Here we give the distance to the site's neighbours and change in volume per atom of 11 point defects in crystals that contain chlorine. The values come from SevenNet-l3i5+D3(BJ) calculations in SevenNet 0.13.0.

```
crystal   crystal structure                      defect  mean distance to neighbours (Å)  change in volume (%)
AlClO                  Pmmn   N-doped, cell of 24 atoms                           1.8673                  2.19
MgZnCl4                C2/m                      25% Ga                           2.4512                  1.58
CaCl2                  R-3m  Br-doped, cell of 48 atoms                           2.8865                  0.66
Cs4ZnCl6              Im-3m   S-doped, cell of 33 atoms                           2.3014                 -0.14
HfTiCl8                  P2  Se-doped, cell of 30 atoms                           2.5346                 -0.47
BeCl2                  Ibam                    12.5% Te                           2.3737                 10.60
LiBiCl6                 R-3  Ni-doped, cell of 32 atoms                           2.3520                 -1.86
LiAg3Cl4              P-43m                    16.7% Mg                           2.3825                  0.93
ZnCl2              P4_2/nmc  Sb-doped, cell of 24 atoms                           2.6633                  4.36
CsRbCl2              P4/mmm   I-doped, cell of 32 atoms                           3.5805                  2.77
LaClO                P4/nmm   N-doped, cell of 24 atoms                           2.3759                  0.46
```

No clear pattern connects the change in volume per atom with the distance to the site's neighbours in this table. Of all crystals here, I-doped CsRbCl2 has the largest distance to the site's neighbours. Its value is 3.5805 Å. The smallest distance to the site's neighbours belongs to N-doped AlClO, with 1.8673 Å.